# Films with (11-20) faces that contain sulfur: surface energy and mean nearest-neighbour distance

The table lists the surface energy and mean nearest-neighbour distance of 9 films with (11-20) faces that contain sulfur, all calculated with MACE-MPA-0 in MACE 0.3.16.

| crystal | crystal structure | film | surface energy (J/m²) | mean nearest-neighbour distance (Å) |
|---|---|---|---|---|
| Sc3S2(11-20) | R-3m | 5.3 Å | 0.95 | 2.487 |
| Mg5TeS4(11-20) | R-3m | 5.7 Å | 0.70 | 2.581 |
| VTl2CS(11-20) | P-6m2 | 3.5 Å | 0.67 | 2.392 |
| Mg2SeS(11-20) | R-3m | 3.8 Å | 0.49 | 2.445 |
| MgZnSeS(11-20) | R3m | 6.0 Å | 0.43 | 2.388 |
| CdZnS2(11-20) | R3m | 5.9 Å | 0.37 | 2.367 |
| Be3CdTe2S2(11-20) | R3m | 3.9 Å | 0.20 | 2.207 |
| GaCuSO(11-20) | P3m1 | 5.2 Å | 0.09 | 2.032 |
| MgSnCS(11-20) | R3m | 5.7 Å | −0.21 | 2.081 |

We find the largest mean nearest-neighbour distance for Mg5TeS4(11-20), at 2.581 Å, and the smallest mean nearest-neighbour distance for GaCuSO(11-20), at 2.032 Å. The mean nearest-neighbour distance and the surface energy mostly go up together in this table. The tendency fails for Mg5TeS4(11-20) against Sc3S2(11-20): the mean nearest-neighbour distance of Mg5TeS4(11-20) is larger (2.581 Å versus 2.487 Å), and still its surface energy is lower (0.70 J/m² versus 0.95 J/m²).